**Calculated maximum atomic spin moments of crystals of space group C2**

The table lists the maximum atomic spin moments of 10 crystals of space group C2, calculated with r2SCAN in VASP 6.6.1. Before these calculations, all structures had been relaxed with PBE+U. Unlike the other columns, the mean atomic mass needs no calculation and follows from the formula.

```
crystal      max. spin moment of an atom (μB)  mean atomic mass (u)
Ba4Fe6WO16                                4.0                    49
Ba3Ti4V2O15                               1.0                    39
Sr4V2Fe7O17                               4.0                    37
MnCoAs2O7                                 4.6                    34
SrNi3Si4O12                               1.7                    28
Na7Mn5O12                                 3.8                    26
CaCr2F10                                  2.0                    26
Li5V5Fe2O12                               3.8                    25
MgCr2F10                                  2.0                    24
Li5FeGe2O8                                4.0                    23
```

Across the table the maximum atomic spin moment ranges from 1.0 μB for Ba3Ti4V2O15 to 4.6 μB for MnCoAs2O7. No clear trend connects the maximum atomic spin moment with the mean atomic mass here.